### Calculated formation energy and volume per atom for crystals of space group R3m

This file holds formation energy and volume per atom for 13 crystals of space group R3m. The values come from PBE calculations run in VASP. The mean atomic mass is not a calculated result. It follows from the formula. The volumes here come from PBE. They are usually slightly larger than measured, and the densities slightly lower.

```
crystal      formation energy (eV/atom)  mean atomic mass (u)  volume per atom (Å³)
MgPb4Te2Se3                       -0.59                 134.5                  30.2
In2Cu                              0.13                  97.7                  21.7
NiCu3Ag2Sn2                        0.08                  87.8                  16.1
Ga4In3As7                         -0.27                  82.0                  26.3
TaVMoC2                           -0.42                  70.4                  11.6
Ti2AlPd2P                         -0.61                  61.1                  17.2
NbCu3SeS3                         -0.60                  57.3                  21.8
Dy6Mn8Be15                         0.00                  53.4                  13.4
TiCoSi2Ge2                        -0.28                  51.4                  15.7
ZrTi2MoN4                         -1.31                  42.4                  10.4
Mg2Zn3Cd2O7                       -1.61                  41.5                  13.6
Mg2Zn2CdO5                        -1.80                  37.2                  13.2
LiTiO2                            -2.57                  21.7                   9.5
```

Sorting by volume per atom roughly sorts by mean atomic mass too. Crystals with a larger volume per atom mostly have a higher mean atomic mass. TiCoSi2Ge2 is an exception. Its volume per atom is larger than that of TaVMoC2 (15.7 Å³ against 11.6 Å³). Yet its mean atomic mass is lower: 51.4 u against 70.4 u. The largest volume per atom belongs to MgPb4Te2Se3 (30.2 Å³). The smallest volume per atom belongs to LiTiO2 (9.5 Å³).